## Shear modulus, elastic constant C33, elastic constant C44 and elastic constant C12 across a set of crystals that contain molybdenum

For 10 crystals that contain molybdenum, the table gives shear modulus, elastic constant C33, elastic constant C44 and elastic constant C12 as calculated with PET-OMat-S in UPET 0.3.1.

```
crystal     structure  shear modulus (GPa)  C33 (GPa)  C44 (GPa)  C12 (GPa)
Ti3Mo2N5         R-3m                112.0        407      156.9        194
Zr2NbMo3N6       P3m1                 51.0        342      126.5        268
Al9CdFeMo       P-6m2                 17.1         43       16.0         81
Zr2WMo3N6        P3m1                192.5        661      238.1        155
K2RuMoO6       P4/mmm                100.2        327       88.1         98
Al5Mo             R32                 94.7        286      112.7         40
TaMoN2         P4/mmm                 83.5        615       40.9        362
CoRu2Mo         P-6m2                110.7        404      109.0        164
TiMoC          I4_1md                 52.9        257       50.5        135
Ti3Ni2Mo       P4/mmm                 45.0        241       36.7        155
```

Looking at the elastic constant C33 alone, the range runs from 43 GPa for Al9CdFeMo to 661 GPa for Zr2WMo3N6. As a rule, a higher elastic constant C33 goes with a higher shear modulus in this table.

Zr2NbMo3N6 runs against this: its elastic constant C33 is higher than that of Al5Mo (342 GPa against 286 GPa), yet its shear modulus, 51.0 GPa, is lower than the 94.7 GPa of Al5Mo. The 4 crystals that contain nitrogen have a mean elastic constant C33 of 506 GPa, the others one of 260 GPa.